## Results for crystals that contain oxygen: band gaps

In this table you will find 14 crystals that contain oxygen. I computed their band gaps with PBE, running PySCF 2.15.1. Before these calculations, the structures had been relaxed with another method, namely PBEsol. The mean atomic mass in the table is not a result of the calculations. It follows directly from the formula. Calculations with PBE usually underestimate band gaps compared with measurement.

| crystal | structure | band gap (eV) | mean atomic mass (u) |
|---|---|---|---|
| TiGeO4 | Cmmm | 1.2 | 31 |
| NbInGe2O8 | I-4m2 | 3.1 | 40 |
| ZrO2 | P4_2/nmc | 4.0 | 41 |
| GeSnO4 | Pnc2 | 1.2 | 43 |
| SnO2 | P4_2/nmc | 0.9 | 50 |
| Sr2VBiO6 | P4/mmm | 0.0 | 53 |
| PrO2 | fluorite | 0.0 | 58 |
| Sr4S3O | Pm-3m | 2.4 | 58 |
| LaClO | P4/nmm | 4.4 | 63 |
| RuPbO3 | cubic perovskite | 0.0 | 71 |
| Hf2SnPbO6 | P4/mmm | 2.1 | 78 |
| BaHf2PbO6 | P4/mmm | 3.5 | 80 |
| Cs2PbO3 | Cmcm | 1.6 | 87 |
| Lu2SeO2 | P-3m1 | 2.2 | 92 |

In this set, the mean atomic mass and the band gap appear to vary independently of each other.